We calculated the density of states near the Fermi level, mean nearest-neighbour distance, formation energy and density of 11 crystals of space group I4/mmm that contain antimony with PBEsol, running the calculations in VASP. The table gathers the results.

| crystal | DOS within 0.2 eV of the Fermi level (states/eV per atom) | mean nearest-neighbour distance (Å) | formation energy (eV/atom) | density (g/cm³) |
|---|---|---|---|---|
| InCd2SbO2 | 0.1 | 2.38 | −0.60 | 7.41 |
| BaBe2Sb2 | 0.1 | 2.73 | −0.34 | 5.64 |
| InNi4Sn2Sb | 0.6 | 2.58 | 0.07 | 8.48 |
| SrReBiSb | 0.7 | 2.96 | 0.01 | 9.69 |
| MgReBiSb | 0.8 | 2.91 | 0.38 | 10.13 |
| Tl4Bi3Sb | 0.5 | 3.34 | 0.00 | 10.97 |
| NaFe2Sb2 | 0.5 | 2.70 | −0.04 | 6.13 |
| BaCaPd4Sb4 | 0.4 | 2.84 | −0.64 | 7.68 |
| AuSb3 | 0.6 | 3.09 | 0.25 | 9.71 |
| CaReBiSb | 0.7 | 2.93 | 0.02 | 9.70 |
| Ce2SbO2 | 1.8 | 2.53 | −2.68 | 7.40 |

The highest formation energy belongs to MgReBiSb (0.38 eV/atom), the lowest to Ce2SbO2 (−2.68 eV/atom). Sort the rows by formation energy and the density mostly climbs along with it, so a higher formation energy usually means a higher density. Not every pair follows this rule. InNi4Sn2Sb has a higher formation energy than Tl4Bi3Sb (0.07 eV/atom against 0.00 eV/atom), yet its density is lower: 8.48 g/cm³ against 10.97 g/cm³. In MgReBiSb 0.38 eV/atom, CaReBiSb 0.02 eV/atom, SrReBiSb 0.01 eV/atom, a single element is replaced by the next one down its group each time, and the formation energy goes down with each replacement.